**Crystals of space group Fm-3m that contain oxygen: elastic constant C12, minimum optical phonon frequency, elastic constant C11 and lattice parameter a**

The table lists the elastic constant C12, minimum optical phonon frequency, elastic constant C11 and lattice parameter a of 12 crystals of space group Fm-3m that contain oxygen, calculated with SevenNet-l3i5 in SevenNet.

```
crystal	C12 (GPa)	min. optical phonon at Γ (cm⁻¹)	C11 (GPa)	a (Å)
Sr2NiReO6	145.9	-117.0	133	7.962
LaYAl2O6	137.3	-218.2	324	7.536
Ti2GeSnO6	121.7	-261.6	340	7.828
TiSnPb2O6	111.5	-108.2	260	8.105
TaNbAg2O6	108.7	-132.3	385	8.021
Ca2TiMnO6	107.2	-201.9	295	7.669
Ba2TiRuO6	104.7	118.9	267	8.090
CaAsO3	101.7	-222.3	262	7.824
Cs2AuPtO6	90.3	-80.3	3	8.539
SrHf2CdO6	82.8	-215.7	334	8.244
SrHf2PbO6	82.8	-151.2	328	8.299
Sr2HfPbO6	79.1	-173.6	239	8.416
```

Sorted by elastic constant C12, the crystals fall roughly into the reverse order by lattice parameter a. A higher elastic constant C12 usually comes with a smaller lattice parameter a. The tendency does not hold for TiSnPb2O6 and CaAsO3. The elastic constant C12 of TiSnPb2O6, 111.5 GPa, is higher than that of CaAsO3, 101.7 GPa, but its lattice parameter a, 8.105 Å, is larger than the 7.824 Å of CaAsO3. Another exception is Sr2NiReO6. Its elastic constant C12 of 145.9 GPa is higher than the 107.2 GPa of Ca2TiMnO6, yet its lattice parameter a, 7.962 Å, is larger than that of Ca2TiMnO6 (7.669 Å). No crystal in the table exceeds the lattice parameter a of Cs2AuPtO6, which is 8.539 Å, and none falls below that of LaYAl2O6, which is 7.536 Å. The mean lattice parameter a is 8.320 Å for the 3 crystals that contain hafnium and 7.953 Å for all others. A negative value in the phonon table is an imaginary frequency. It follows that the structure is not stable in the form considered.